**Ionisation energy and band gap: values for films that contain zirconium**

Calculations with HSE06 in VASP 6.6.1 supplied the ionisation energy and band gap shown below for 12 films that contain zirconium. The crystal structures had previously been relaxed with PBE.

| crystal | crystal structure | film | ionisation energy (eV) | band gap (eV) |
|---|---|---|---|---|
| ZrSiC2(11-20) | P6_3mc | 8.3 Å | 4.1 | 1.70 |
| BaZrS3(100) | Pnma | 10.8 Å | 6.3 | 1.83 |
| Zr3Ti3Se4O8(001) | – | 8 Å, Se at the surface | 6.7 | 1.93 |
| Zr3Ti3S4O8(001) | – | 8 Å, S at the surface | 7.5 | 2.50 |
| MgZrN2(11-20) | R-3m | 6.4 Å | 4.6 | 2.63 |
| ZrSiN2O(010) | Cc | 8.6 Å | 6.7 | 3.67 |
| Zr2Ti2SO7(100) | – | 8 Å, S at the surface | 8.2 | 4.19 |
| Zr3Hf2O10(100) | – | 9 Å, Hf at the surface | 6.1 | 4.49 |
| ZrHfTi2O8(100) | I-4m2 | 10.2 Å | 8.1 | 4.54 |
| ZrO2(100) | P4_2/nmc | 7.2 Å | 7.1 | 5.10 |
| ZrHfO4(100) | I-4m2 | 6.0 Å | 7.5 | 5.23 |
| ZrSiO4(001) | I4_1/a | 13.3 Å | 8.6 | 5.72 |

Crystals with a higher ionisation energy tend to have a larger band gap as well, although the relation is not strict. The tendency does not hold for Zr3Ti3S4O8(001) and Zr3Hf2O10(100). With an ionisation energy of 7.5 eV, Zr3Ti3S4O8(001) exceeds Zr3Hf2O10(100) (6.1 eV), while its band gap of 2.50 eV is smaller than the 4.49 eV of Zr3Hf2O10(100).

Averaged over the 9 crystals that contain oxygen, the band gap is 4.15 eV. The remaining crystals average 2.05 eV. No crystal in the table exceeds the band gap of ZrSiO4(001), which is 5.72 eV, and none falls below that of ZrSiC2(11-20), which is 1.70 eV.